### Band gaps of crystals that contain rubidium

Values of band gaps for 9 crystals that contain rubidium follow. They were calculated with optB88-vdW in VASP 6.6.1. The structures used here were relaxed with r2SCAN in advance. The mean atomic mass column comes from the formula alone.

| crystal | mean atomic mass (u) | band gap (eV) |
|---|---|---|
| CsRbIn2Cl6 (F-43m) | 66 | 1.47 |
| CsRbTl2Cl6 (F-43m) | 84 | 0.94 |
| Rb2GeF6 (Fm-3m) | 40 | 6.32 |
| Rb2InAgF6 (Fm-3m) | 51 | 1.70 |
| Rb2NaInF6 (Fm-3m) | 42 | 5.60 |
| Rb3NbO8 (I-42m) | 40 | 2.86 |
| CsRbAl2Cl6 (F-43m) | 49 | 2.16 |
| Rb2InCuF6 (Fm-3m) | 46 | 0.00 |
| Rb2GePbO4 (C2) | 64 | 2.63 |

- The largest band gap belongs to Rb2GeF6, at 6.32 eV. The smallest band gap belongs to Rb2InCuF6, at 0.00 eV.
- A larger band gap tends to go with a lower mean atomic mass, with some exceptions.
- Rb2GePbO4 is an exception: its band gap is larger than that of Rb2InCuF6 (2.63 eV against 0.00 eV), yet its mean atomic mass is higher (64 u against 46 u).